Mean nearest-neighbour distance and density of states near the Fermi level of films with (001) faces that contain silicon

The table we put together listed the mean nearest-neighbour distance and density of states near the Fermi level of 16 films with (001) faces that contain silicon, all calculated with PBE in the unnamed code.

```
crystal           crystal structure                     film  mean nearest-neighbour distance (Å)  DOS within 0.2 eV of the Fermi level (states/eV per atom)
NiSi(001)                      Pnma                   11.2 Å                               2.2839                                                       0.40
CoNiSi2(001)                   P2_1                    4.5 Å                               2.2897                                                       0.57
Co2PtSi6(001)                  Immm                   17.3 Å                               2.3269                                                       0.39
CrCoSi2(001)                   P2_1                    9.1 Å                               2.3283                                                       0.60
NiPdSi2(001)                 P2_1/m                   11.9 Å                               2.3305                                                       0.44
Ni2RuSi6(001)                  Immm                   11.7 Å                               2.3711                                                       0.42
Mn2SiGe(001)                   P2_1                    4.6 Å                               2.4085                                                       0.66
PtSi(001)                      Pnma                   12.0 Å                               2.4196                                                       0.33
Pd2SiGe(001)                   P2_1                   21.4 Å                               2.4674                                                       0.36
HfTiSi4(001)                   C2/m                   21.7 Å                               2.5152                                                       0.22
TiMo2Si6(001)                  C222                    6.5 Å                               2.5212                                                       0.59
ZrSi2(001)                     Cmcm                    9.2 Å                               2.5401                                                       0.38
TiSiGe(001)                    C2/c                   10.9 Å                               2.5669                                                       0.69
Ta3SiGe5(001)                    C2                   13.5 Å                               2.5939                                                       0.54
Mo3Si2Ge4(001)                    –  12 Å, Si at the surface                               2.6078                                                       0.53
Ta2NbSi2Ge4(001)               C222                   13.4 Å                               2.6360                                                       0.70
```

Knowing the density of states near the Fermi level of a crystal in this set told us little about its mean nearest-neighbour distance.